For 6 crystals that contain manganese I ran PBEsol calculations in the unnamed plane-wave code to get the maximum atomic spin moment, longitudinal speed of sound and shear modulus. The values are in the table.

```
crystal	structure	max. spin moment of an atom (μB)	longitudinal speed of sound (km/s)	shear modulus (GPa)
MnH4Cl2O2	C2/m	4.037	3.513	6.36
K6MnCl8	Fm-3m	4.364	3.876	9.73
LuMnRh2	Heusler	3.709	4.512	56.75
MnZnGe	P4/nmm	1.931	5.027	53.16
MnCo5Pt2	I4/mmm	2.793	5.308	112.38
KMnF3	cubic perovskite	4.064	5.548	28.25
```

As a rough rule, a larger maximum atomic spin moment comes with a lower shear modulus in these crystals. K6MnCl8 and MnH4Cl2O2 do not fit the trend: maximum atomic spin moment 4.364 μB against 4.037 μB, yet shear modulus 9.73 GPa against 6.36 GPa, so the shear modulus of K6MnCl8 is higher. The shear modulus runs from 6.36 GPa for MnH4Cl2O2 up to 112.38 GPa for MnCo5Pt2.